## Crystals of space group Cmmm: lattice parameter b, longitudinal speed of sound and formation energy

Listed below are 7 crystals of space group Cmmm with their lattice parameter b, longitudinal speed of sound and formation energy, each worked out in the unnamed code with LDA.

```
crystal  b (Å)  longitudinal speed of sound (km/s)  formation energy (eV/atom)
WSiGe    7.950                               6.358                      -0.211
Al2CoCu  8.389                               6.809                      -0.308
Al3Fe5   7.886                               7.631                      -0.341
WMoO4    6.934                               7.663                      -2.281
ZrNb3O8  6.868                               7.746                      -3.050
ZrGe3O8  6.428                               8.124                      -2.367
ZrSi3O8  6.244                              10.162                      -3.099
```

On the whole, crystals with a higher formation energy have a lower longitudinal speed of sound, though not every pair follows this. Not all crystals follow this pattern. The formation energy is higher for ZrGe3O8 (-2.367 eV/atom) than for ZrNb3O8 (-3.050 eV/atom), whereas the longitudinal speed of sound of ZrGe3O8 (8.124 km/s) is higher than that of ZrNb3O8 (7.746 km/s). Looking down the longitudinal speed of sound column, the largest value belongs to ZrSi3O8 (10.162 km/s) and the smallest to WSiGe (6.358 km/s).